For this exercise we take 6 crystals with the rock-salt structure and tabulate their elastic constant C11, lattice parameter a, Young's modulus and elastic constant C12, values that were calculated with revPBE using the unnamed code.

| crystal | C11 (GPa) | a (Å) | Young's modulus (GPa) | C12 (GPa) |
|---|---|---|---|---|
| CrN | 368.32 | 4.18 | 286 | 118.33 |
| TiN | 554.96 | 4.27 | 446 | 122.95 |
| TaN | 679.70 | 4.43 | 281 | 141.47 |
| NbN | 619.34 | 4.44 | 318 | 138.13 |
| ZrN | 509.84 | 4.61 | 361 | 107.35 |
| InN | 234.11 | 4.73 | 226 | 107.62 |

The elastic constant C12 ranges from 107.35 GPa for ZrN up to 141.47 GPa for TaN. The elastic constant C11 and the elastic constant C12 tend to rise together: where the elastic constant C11 is higher, the elastic constant C12 is usually higher too. One exception is ZrN compared with CrN. Its elastic constant C11 of 509.84 GPa exceeds the 368.32 GPa of CrN, while its elastic constant C12 of 107.35 GPa is lower than the 118.33 GPa of CrN.